# Work function and maximum atomic spin moment computed for sheets that contain vanadium

The table below lists the work function and maximum atomic spin moment of 9 sheets that contain vanadium, calculated with LDA in GPAW 26.7.0. Structural relaxation was carried out separately, with PBE+D3(BJ), prior to these calculations.

| crystal | form | work function (eV) | max. spin moment of an atom (μB) |
|---|---|---|---|
| VRhGe2Te6 | single layer | 4.856 | 1.822 |
| VCl3 | 2 layers | 5.815 | 1.779 |
| HfVTe4 | single layer | 5.040 | 1.263 |
| Hf2VSe6 | single layer | 5.619 | 1.070 |
| TaVSnS6 | single layer | 5.819 | 0.983 |
| VSnS4 | single layer | 6.117 | 0.614 |
| VTe2 | single layer | 4.732 | 0.247 |
| VAlSe4 | 2 layers | 5.759 | 0.004 |
| VS2 | parallel, S over V | 5.743 | 0.001 |

No clear trend connects the work function with the maximum atomic spin moment for these crystals. Although the work function of VCl3 (5.815 eV) nearly equals that of TaVSnS6 (5.819 eV), the maximum atomic spin moment differs clearly, 1.779 μB for VCl3 and 0.983 μB for TaVSnS6.